For 9 crystals of space group P3m1 the calculated formation energy, density and mean nearest-neighbour distance are given below. The calculations used WC and were run in SIESTA 5.4.2.

```
crystal	formation energy (eV/atom)	density (g/cm³)	mean nearest-neighbour distance (Å)
SiSnPb2	0.38	6.8	2.759
Si2SnPb	0.32	5.5	2.636
AlNiCu	-0.22	6.9	2.464
Be3Cd3Se5S	-0.57	5.1	2.322
TaWN	-0.59	16.5	2.141
Mg2Zn2SeS3	-1.08	3.3	2.394
ScCuS2	-1.45	4.1	2.331
Ba2SrHfTi2O9	-3.53	6.7	2.141
LaY2ScO6	-3.70	5.7	2.234
```

On the whole, the mean nearest-neighbour distance rises with the formation energy: where the formation energy is higher, the mean nearest-neighbour distance is mostly larger too. The tendency does not hold for Be3Cd3Se5S and Mg2Zn2SeS3. Although Be3Cd3Se5S has the higher formation energy, -0.57 eV/atom compared with -1.08 eV/atom, its mean nearest-neighbour distance of 2.322 Å is smaller than the 2.394 Å of Mg2Zn2SeS3.

These results say nothing about whether every one of these crystals can actually be made, and some are known only from calculations.